## Calculated volume per atom and density of states near the Fermi level for crystals that contain tantalum

Using the unnamed code at the r2SCAN level, we have calculated the volume per atom and density of states near the Fermi level of 7 crystals that contain tantalum, and the table below sets them side by side.

<table>
<tr><th>crystal</th><th>structure</th><th>volume per atom (Å³)</th><th>DOS within 0.2 eV of the Fermi level (states/eV per atom)</th></tr>
<tr><td>TaWCN</td><td>P-6m2</td><td>10.7</td><td>0.2</td></tr>
<tr><td>ZrTaC2</td><td>I4_1/amd</td><td>12.0</td><td>0.3</td></tr>
<tr><td>Sr2TaBiO6</td><td>P4/mmm</td><td>15.2</td><td>0.1</td></tr>
<tr><td>TaSiGe</td><td>F222</td><td>15.4</td><td>0.3</td></tr>
<tr><td>TiTaIrMo</td><td>F-43m</td><td>15.7</td><td>0.2</td></tr>
<tr><td>HfTaSi</td><td>Ima2</td><td>17.1</td><td>0.5</td></tr>
<tr><td>Ti2TaBi</td><td>P4/mmm</td><td>18.8</td><td>0.8</td></tr>
</table>

- Of the crystals in the table, Ti2TaBi has the largest volume per atom, 18.8 Å³, and TaWCN the smallest, 10.7 Å³.
- We can see a general tendency here: where the density of states near the Fermi level is higher, the volume per atom is mostly larger as well.
- The tendency does not hold for ZrTaC2 and TiTaIrMo. With a higher density of states near the Fermi level (0.3 states/eV per atom against 0.2 states/eV per atom), ZrTaC2 still has a smaller volume per atom (12.0 Å³ against 15.7 Å³).